### Computed values of density and maximum zone-centre phonon frequency without LO shift for crystals that contain germanium

The following table gives calculated values for the density and maximum zone-centre phonon frequency without LO shift of 14 crystals that contain germanium. All values come from rVV10 calculations performed in the unnamed code.

| crystal | density (g/cm³) | max. phonon at Γ, no LO shift (cm⁻¹) |
|---|---|---|
| GeSnF4 (P2_1) | 4.50 | 475 |
| Y2Ge2O5 (P-3m1) | 4.93 | 460 |
| InGe2BiS5 (P3m1) | 4.95 | 274 |
| Ge4Se3S (Pm) | 4.76 | 270 |
| Sc2Ge2Se5 (P-3m1) | 4.77 | 264 |
| GeBiTe3 (P-31m) | 6.32 | 263 |
| CdGe2Br6 (P-3m1) | 4.56 | 204 |
| GeSnSe2 (Pmn2_1) | 5.38 | 202 |
| GeSb2Se4 (R3m) | 5.50 | 199 |
| CdGeSe3 (R3m) | 5.91 | 198 |
| GeBi2Sb2Se7 (P3m1) | 6.33 | 187 |
| Ga4GeTe7 (P-3m1) | 6.08 | 162 |
| GeBi2Sb2Te7 (P-3m1) | 6.63 | 154 |
| In2GeBi2Te7 (P-3m1) | 6.69 | 141 |

A higher maximum zone-centre phonon frequency without LO shift is usually accompanied by a lower density in this table. Not every crystal fits. InGe2BiS5 has a higher maximum zone-centre phonon frequency without LO shift than CdGe2Br6 (274 cm⁻¹ against 204 cm⁻¹), but a higher density (4.95 g/cm³ against 4.56 g/cm³). Of all the entries, In2GeBi2Te7 shows the highest density (6.69 g/cm³) and GeSnF4 the lowest (4.50 g/cm³). Sc2Ge2Se5 and GeBiTe3 have nearly the same maximum zone-centre phonon frequency without LO shift, 264 cm⁻¹ and 263 cm⁻¹, yet their densities differ clearly, at 4.77 g/cm³ and 6.32 g/cm³. A mean density of 6.43 g/cm³ is found for the 4 entries that contain tellurium, against 5.16 g/cm³ for the rest of the table.